Table of volume per atom and density for crystals of space group P3m1

For 11 crystals of space group P3m1, the table lists volume per atom and density as calculated at the PW91 level in SIESTA. Unlike the other columns, the mean atomic mass is fixed by the formula.

```
crystal  mean atomic mass (u)  volume per atom (Å³)  density (g/cm³)
VSiC2                      26                 11.19            3.823
InB2N3                     30                  9.02            5.478
ScGaN2                     36                 13.27            4.465
CdCo3O4                    44                 12.66            5.790
Ni2BrN                     53                 14.64            5.992
B2SbAs                     55                 16.53            5.482
HfTiCN                     63                 11.20            9.351
GaSbP2                     63                 26.99            3.898
HfMoN                      96                 13.90           11.488
HfRuN                      98                 13.65           11.908
HgCdSe2                   118                 29.55            6.615
```

At the top end of volume per atom is HgCdSe2 with 29.55 Å³. At the bottom end is InB2N3 with 9.02 Å³. Crystals with a higher mean atomic mass mostly have a larger volume per atom as well. The tendency does not hold for HfRuN and B2SbAs. Although HfRuN has the higher mean atomic mass, 98 u compared with 55 u, its volume per atom of 13.65 Å³ is smaller than the 16.53 Å³ of B2SbAs. There is a further exception in my results. For HfTiCN I obtain a mean atomic mass of 63 u and a volume per atom of 11.20 Å³, whereas for Ni2BrN the values are 53 u and 14.64 Å³. So HfTiCN has the higher mean atomic mass, yet its volume per atom is smaller than that of Ni2BrN.